Calculated values of band gap, mean nearest-neighbour distance, electron affinity and ionisation energy are given below for 12 films that contain carbon. All were obtained with PBEsol in the unnamed plane-wave code.

```json
[
  {"crystal": "Si2CN4(010)", "crystal structure": "P2_1/m", "film": "6.9 Å", "band gap (eV)": 0.90, "mean nearest-neighbour distance (Å)": 1.53, "electron affinity (eV)": 4.329, "ionisation energy (eV)": 5.233},
  {"crystal": "Hf2CN4(10-11)", "crystal structure": "P-3m1", "film": "8.5 Å", "band gap (eV)": 2.80, "mean nearest-neighbour distance (Å)": 1.71, "electron affinity (eV)": 2.819, "ionisation energy (eV)": 5.622},
  {"crystal": "CaC2(001)", "crystal structure": "I4/mmm", "film": "9.5 Å", "band gap (eV)": 1.56, "mean nearest-neighbour distance (Å)": 1.68, "electron affinity (eV)": 4.511, "ionisation energy (eV)": 6.071},
  {"crystal": "SrB2C2(101)", "crystal structure": "I4/mcm", "film": "8.9 Å", "band gap (eV)": 0.33, "mean nearest-neighbour distance (Å)": 1.73, "electron affinity (eV)": 3.307, "ionisation energy (eV)": 3.640},
  {"crystal": "ZnCN2(110)", "crystal structure": "I-42d", "film": "15.5 Å", "band gap (eV)": 3.05, "mean nearest-neighbour distance (Å)": 1.40, "electron affinity (eV)": 3.090, "ionisation energy (eV)": 6.145},
  {"crystal": "K4HfCS6(010)", "crystal structure": "Imm2", "film": "17.0 Å", "band gap (eV)": 1.61, "mean nearest-neighbour distance (Å)": 2.37, "electron affinity (eV)": 2.954, "ionisation energy (eV)": 4.561},
  {"crystal": "Si2GeC(100)", "crystal structure": "Pmn2_1", "film": "8.5 Å", "band gap (eV)": 0.33, "mean nearest-neighbour distance (Å)": 1.99, "electron affinity (eV)": 4.503, "ionisation energy (eV)": 4.833},
  {"crystal": "Si3GeSn2C4(11-20)", "crystal structure": "R3m", "film": "3.4 Å", "band gap (eV)": 0.77, "mean nearest-neighbour distance (Å)": 1.93, "electron affinity (eV)": 4.007, "ionisation energy (eV)": 4.782},
  {"crystal": "Mg2C(111)", "crystal structure": "antifluorite", "film": "15.7 Å", "band gap (eV)": 0.82, "mean nearest-neighbour distance (Å)": 2.35, "electron affinity (eV)": 2.211, "ionisation energy (eV)": 3.026},
  {"crystal": "KSrCO3F(11-20)", "crystal structure": "P-6m2", "film": "7.8 Å", "band gap (eV)": 3.65, "mean nearest-neighbour distance (Å)": 1.82, "electron affinity (eV)": 1.819, "ionisation energy (eV)": 5.467},
  {"crystal": "Si3Ge4C(11-20)", "crystal structure": "R3m", "film": "3.7 Å", "band gap (eV)": 0.60, "mean nearest-neighbour distance (Å)": 2.17, "electron affinity (eV)": 4.320, "ionisation energy (eV)": 4.919},
  {"crystal": "Si4Ge3SnC2(010)", "crystal structure": "Cm", "film": "3.6 Å", "band gap (eV)": 0.86, "mean nearest-neighbour distance (Å)": 1.99, "electron affinity (eV)": 4.032, "ionisation energy (eV)": 4.891}
]
```

The mean nearest-neighbour distance and the ionisation energy tend to move in opposite directions, a larger mean nearest-neighbour distance usually being accompanied by a lower ionisation energy. An exception is seen for Si3Ge4C(11-20) and SrB2C2(101): Si3Ge4C(11-20) has the larger mean nearest-neighbour distance of the two (2.17 Å against 1.73 Å), yet its ionisation energy is higher (4.919 eV against 3.640 eV).